## Calculated elastic constant C33, elastic constant C12 and formation energy for crystals that contain ruthenium

The table lists the elastic constant C33, elastic constant C12 and formation energy of 12 crystals that contain ruthenium, calculated with SevenNet-0 in SevenNet 0.13.0.

| crystal | structure | C33 (GPa) | C12 (GPa) | formation energy (eV/atom) |
|---|---|---|---|---|
| AgRh2Ru | P3m1 | 285 | 214.65 | 0.2289 |
| TaCo3Ru3Mo | P-4m2 | 244 | 219.59 | -0.0742 |
| CoIrRu2Si8 | R-3m | 264 | 159.24 | -0.4319 |
| NiPt2Ru | P4/mmm | 287 | 206.57 | 0.0529 |
| Co3Ag5Ru2 | P-6m2 | 178 | 156.16 | 0.1737 |
| Fe2NiRu | P4/mmm | 202 | 213.20 | 0.0381 |
| MnAl2Ru | P4/mmm | 138 | 78.87 | -0.5221 |
| CoNiPt4Ru2 | R-3m | 385 | 245.23 | 0.1037 |
| Na4RuO4 | I4/m | 91 | 38.64 | -1.2623 |
| Al2CuPtRu2 | P4/mmm | 210 | 161.66 | -0.4593 |
| Al2RhRu | P4/mmm | 258 | 158.39 | -0.9302 |
| NiRuSi4 | R-3m | 168 | 136.40 | -0.3972 |

Crystals with a higher elastic constant C12 mostly have a higher elastic constant C33 as well. Compare TaCo3Ru3Mo with NiPt2Ru: TaCo3Ru3Mo has the higher elastic constant C12 (219.59 GPa versus 206.57 GPa) but the lower elastic constant C33 (244 GPa versus 287 GPa). The elastic constant C12 ranges from 38.64 GPa for Na4RuO4 to 245.23 GPa for CoNiPt4Ru2.

These results say nothing about whether every crystal here can actually be made. Some are known only from calculations.